## Band gap and in-plane Young's modulus for a set of sheets that contain arsenic

For 6 sheets that contain arsenic, we calculated the band gap and in-plane Young's modulus with PBE as implemented in VASP.

```
crystal    band gap (eV)  in-plane Young's modulus (N/m)
As2Te3             0.577                           35.15
SnPbAs2            0.598                           48.00
SiPbAs2            0.165                           60.13
BiAsTe2S           0.899                           61.60
ScAsTeSe2          1.172                           67.04
BAs                0.754                          116.25
```

A larger band gap generally goes with a higher in-plane Young's modulus, although not in every case. The tendency does not hold for As2Te3 and SiPbAs2. Although As2Te3 has a larger band gap, 0.577 eV compared with 0.165 eV, its in-plane Young's modulus of 35.15 N/m is lower than the 60.13 N/m of SiPbAs2.